**Change in volume per atom and density of states near the Fermi level of point defects in crystals that contain scandium**

Calculation setup: PBEsol, code VASP. The table gives change in volume per atom and density of states near the Fermi level for 8 point defects in crystals that contain scandium.

\begin{tabular}{lrrrr}
\hline
crystal & crystal structure & defect & change in volume (\%) & DOS within 0.4 eV of the Fermi level (states/eV per atom) \\
\hline
Sc2SnS4 & P4/mmm & 25\% N & -7.75 & 0.1 \\
Mg2Sc & P6\_3/mmc & Ag-doped, cell of 24 atoms & -1.97 & 1.0 \\
Sc2Al & P6\_3/mmc & Ga-doped, cell of 36 atoms & -0.36 & 1.1 \\
ScS & Immm & 25\% Zr, −0.75\% biaxial strain in the (110) plane & 0.24 & 0.5 \\
Sc2BC2 & I4/mmm & Zr-doped, cell of 25 atoms & 0.05 & 0.3 \\
ScTe & P6\_3/mmc & 25\% Cl & -5.12 & 0.8 \\
ScTiN2 & P4/mmm & Pb-doped, cell of 32 atoms & 2.51 & 0.3 \\
NaScI2N2 & P4/mbm & 25\% S & -5.90 & 0.4 \\
\hline
\end{tabular}

Density of states near the Fermi level and change in volume per atom show no clear relation in this table. The density of states near the Fermi level of Ga-doped Sc2Al is the highest in the set (1.1 states/eV per atom), and that of Sc2SnS4 with 25% N is the lowest (0.1 states/eV per atom).